This brief covers 12 point defects in crystals that contain aluminium. For each, it gives change in volume per atom and distance to the site's neighbours. The values come from MACE-MPA-0 calculations run in MACE.

```
crystal   crystal structure                      defect  change in volume (%)  mean distance to neighbours (Å)
Ti2AlN             P6_3/mmc                    6.25% Pb                 2.417                            2.518
Ti2AlGa                Pmmm                      25% Cd                 1.968                            2.879
ScAlInN3               P3m1  Zn-doped, cell of 24 atoms                 1.637                            2.231
Al3Ga5N8               P3m1                    16.7% Mn                 0.907                            1.993
Al10CoMo                R-3  Pt-doped, cell of 48 atoms                 0.892                            2.791
AlN               rock salt  Ga-doped, cell of 54 atoms                 0.851                            2.060
InAlN2                 R-3m                    14.3% Sn                −0.103                            2.249
Ba5Al5Pb              P-6m2  Zn-doped, cell of 33 atoms                −0.274                            2.659
AlCuSnO4               Imma                     4.17% N                −0.364                            1.908
AlH6ClO4               C2/c  Se-doped, cell of 48 atoms                −0.456                            2.337
Al2InAs3               C222   P-doped, cell of 24 atoms                −1.015                            2.448
AlTlAsP                 R3m  Ti-doped, cell of 32 atoms                −1.106                            2.422
```

No clear trend links the change in volume per atom to the distance to the site's neighbours here. At the top of the change in volume per atom range is Ti2AlN with 6.25% Pb, with 2.417 %. At the bottom is Ti-doped AlTlAsP, with −1.106 %.